The table below lists gap between filled and empty levels, distance to the site's neighbours and change in volume per atom for 10 point defects in crystals that contain bromine, calculated with PBE in the unnamed code.

| crystal | crystal structure | defect | gap between filled and empty levels (eV) | mean distance to neighbours (Å) | change in volume (%) |
|---|---|---|---|---|---|
| Ag4Br3Cl | Pm-3m | Zn-doped, cell of 32 atoms | 0.00 | 2.7525 | -0.08 |
| Ag3Br2Cl | P-3m1 | Hg-doped, cell of 24 atoms | 0.00 | 3.0284 | 1.82 |
| Pb2BrClF2 | P4mm | S-doped, cell of 24 atoms | 0.53 | 3.1358 | 0.21 |
| NaLiBrCl | R3m | Se-doped, −1.5% biaxial strain in the (0001) plane, cell of 28 atoms | 0.00 | 2.8408 | 0.88 |
| Cs2SnI3Br3 | Fmm2 | Se-doped, cell of 36 atoms | 0.36 | 2.5629 | 0.57 |
| SrHgPBr | Pmm2 | Sb-doped, cell of 32 atoms | 0.67 | 2.7238 | 1.22 |
| AuBr | Fddd | 25% S, +2% biaxial strain in the (110) plane | 0.00 | 2.2448 | -2.85 |
| K2PdBr4 | P4/mmm | Se-doped, cell of 28 atoms | 0.13 | 2.3660 | 0.14 |
| Cs2BrCl | R-3m | Se-doped, cell of 28 atoms | 0.00 | 3.7006 | 0.32 |
| Cs2Rb2BrCl3 | Pmm2 | 8.33% Te, +0.8% biaxial strain in the (100) plane | 0.14 | 3.9762 | 1.41 |

Across these crystals, gap between filled and empty levels and change in volume per atom vary without a clear connection.